### Calculated density of states near the Fermi level and degree of spin polarisation near the Fermi level for crystals that contain aluminium

The table below lists the density of states near the Fermi level and degree of spin polarisation near the Fermi level of 6 crystals that contain aluminium, calculated with HSE06 in the unnamed plane-wave code. Before these calculations, all structures had been relaxed with r2SCAN. The column for the mean atomic mass is taken from the formula rather than from the calculations.

| crystal | DOS within 0.2 eV of the Fermi level (states/eV per atom) | degree of spin polarisation (%) | mean atomic mass (u) |
|---|---|---|---|
| TiAlAg2 (P4/mmm) | 0.425 | 2.83 | 72.6 |
| TiAlCu (Imma) | 0.351 | 12.45 | 46.1 |
| Al3Fe4 (I4/mmm) | 0.300 | 15.07 | 43.5 |
| MnAl (CsCl type) | 0.297 | 44.00 | 41.0 |
| AlFe6SnC2 (Fm-3m) | 0.251 | 64.77 | 50.5 |
| TaAlCo2 (Heusler) | 0.144 | 90.55 | 81.4 |

Sorted by density of states near the Fermi level, the crystals stand in exactly the reverse order of the one by degree of spin polarisation near the Fermi level, without a single exception. The degree of spin polarisation near the Fermi level ranges from 2.83 % for TiAlAg2 up to 90.55 % for TaAlCo2.